**Table of distance to the site's neighbours, change in volume per atom and gap between filled and empty levels: point defects in crystals that contain silver**

Below are the distance to the site's neighbours, change in volume per atom and gap between filled and empty levels of 6 point defects in crystals that contain silver, all calculated in the unnamed plane-wave code at the r2SCAN+D3(BJ) level.

| crystal | crystal structure | defect | mean distance to neighbours (Å) | change in volume (%) | gap between filled and empty levels (eV) |
|---|---|---|---|---|---|
| Ag2BiO3 | Pc | Pd-doped, cell of 24 atoms | 2.020 | −0.076 | 0.00 |
| GaAgO2 | Pna2_1 | S-doped, cell of 32 atoms | 2.248 | 2.724 | 0.38 |
| Ga2AgAsSe2 | I-4m2 | Zn-doped, cell of 30 atoms | 2.436 | −0.416 | 0.00 |
| GaInCuAgSe4 | I-4 | Zn-doped, cell of 32 atoms | 2.459 | −1.719 | 0.00 |
| VAg3Te4 | P-43m | Cd-doped, cell of 32 atoms | 2.763 | 1.435 | 0.13 |
| ZnCuAgSnTe4 | I-4 | Bi-doped, cell of 32 atoms | 2.971 | 0.847 | 0.00 |

The distance to the site's neighbours ranges from 2.020 Å for Pd-doped Ag2BiO3 to 2.971 Å for Bi-doped ZnCuAgSnTe4. Here gap between filled and empty levels and distance to the site's neighbours vary without a clear connection.